Calculated mean nearest-neighbour distance and surface energy of films with (001) faces that contain aluminium

Below are 10 films with (001) faces that contain aluminium. For each one the mean nearest-neighbour distance and surface energy were calculated with EAM, using LAMMPS 22 Jul 2025.

| crystal | crystal structure | film | mean nearest-neighbour distance (Å) | surface energy (J/m²) |
|---|---|---|---|---|
| Al4Ni3(001) | C2/m | 13.7 Å | 2.393 | 1.64 |
| Al2CoNi(001) | Cmcm | 6.1 Å | 2.427 | 2.56 |
| Al2Cu3(001) | C2/m | 4.3 Å | 2.481 | 1.54 |
| AlCu3(001) | Pmmn | 13.7 Å | 2.506 | 1.35 |
| Al5Ni(001) | P2/m | 6.6 Å | 2.620 | 1.02 |
| Al4Cu(001) | Immm | 21.1 Å | 2.653 | 1.02 |
| TiAl2(001) | I4_1/amd | 6.1 Å | 2.791 | 1.08 |
| AlAg(001) | I4_1/amd | 10.5 Å | 2.814 | 1.00 |
| Al(001) | fcc | 10.1 Å | 2.830 | 0.94 |
| AlAg8(001) | I4/mmm | 8.1 Å | 2.841 | 0.99 |

As a rule, the mean nearest-neighbour distance is smaller in the crystals whose surface energy is higher. The rule is not strict. The trend has exceptions. One is TiAl2(001). Its surface energy is 1.08 J/m², above the 1.02 J/m² of Al5Ni(001). But its mean nearest-neighbour distance, 2.791 Å, is larger than the 2.620 Å of Al5Ni(001). AlAg8(001) has the largest mean nearest-neighbour distance in the table, 2.841 Å. The smallest mean nearest-neighbour distance belongs to Al4Ni3(001), with 2.393 Å.